### Table of density of states near the Fermi level and Fermi velocity for crystals of space group R-3m that contain oxygen

This exercise uses calculated data for 6 crystals of space group R-3m that contain oxygen. The table gives density of states near the Fermi level and Fermi velocity, obtained with PBEsol in VASP. Before these calculations, all structures had been relaxed with PBE. The mean atomic masses require no calculation. They are taken from the formulas.

```
crystal  DOS within 0.2 eV of the Fermi level (states/eV per atom)  mean atomic mass (u)  mean Fermi velocity (×10⁵ m/s)
Ti2CO                                                          0.4                 30.94                           4.490
Zr2CO                                                          0.3                 52.61                           6.443
MgPtO2                                                         0.9                 62.85                           2.631
BaPtO2                                                         1.9                 91.10                           1.266
Hf2CO                                                          0.3                 96.25                           6.863
HgPtO2                                                         0.9                106.92                           3.599
```

The density of states near the Fermi level and the Fermi velocity are roughly opposed here. A higher density of states near the Fermi level generally comes with a lower Fermi velocity. The mean density of states near the Fermi level depends on the group. It is 0.3 states/eV per atom for the 3 crystals that contain carbon. It is 1.2 states/eV per atom for those that do not.